Formation energy and volume per atom, computed for crystals of three elements

VASP 6.6.1 calculations with PBE supplied the formation energy and volume per atom of the 9 crystals of three elements tabulated below.

```
crystal     structure  formation energy (eV/atom)  volume per atom (Å³)
Ti6Ga16Ni7      Fm-3m                      -0.418                  14.5
SiGe2Sn            Cm                       0.066                  25.8
Ni2WSb        Heusler                       0.390                  14.5
TmCr2B2          Cmcm                      -0.120                  12.1
Fe4Ni2Ge5        C2/m                      -0.141                  12.9
PrNi4Ge2     P4_2/mnm                      -0.464                  14.8
YMnNi            Pnma                      -0.173                  17.9
BePbAs2           R3m                       0.061                  24.2
Dy2Al7Ni       I4_1md                      -0.426                  18.8
```

In this set the formation energy is highest for Ni2WSb (0.390 eV/atom) and lowest for PrNi4Ge2 (-0.464 eV/atom). In this set, the formation energy does not follow the volume per atom in any recognizable way.